# Table of density, Fermi velocity and mean nearest-neighbour distance for a set of crystals that contain silver

Listed below are the density, Fermi velocity and mean nearest-neighbour distance of 7 crystals that contain silver. All values are calculated, with RPBE as the method and VASP as the program.

| crystal | density (g/cm³) | mean Fermi velocity (×10⁵ m/s) | mean nearest-neighbour distance (Å) |
|---|---|---|---|
| TaAgRu2 (Heusler) | 12.79 | 2.8 | 2.746 |
| NiAg2Pd (Pmmm) | 9.89 | 3.0 | 2.778 |
| LaZnAg (P-6m2) | 6.93 | 3.8 | 2.965 |
| AgSbSe2 (P4/mmm) | 6.49 | 4.0 | 2.854 |
| AgMo (Cmmm) | 10.04 | 5.3 | 2.677 |
| GaAgSi (half-Heusler) | 5.80 | 9.1 | 2.675 |
| AlAg (Pmmn) | 6.46 | 9.4 | 2.738 |

At the upper end of the range, AlAg reaches a Fermi velocity of 9.4 ×10⁵ m/s. At the lower end stands TaAgRu2, with 2.8 ×10⁵ m/s. On the whole, Fermi velocity and density move in opposite directions across the table, although individual crystals depart from this. The comparison of AgMo with LaZnAg runs against this tendency. Although the Fermi velocity of AgMo is higher, at 5.3 ×10⁵ m/s compared with 3.8 ×10⁵ m/s, its density of 10.04 g/cm³ is higher than the 6.93 g/cm³ of LaZnAg.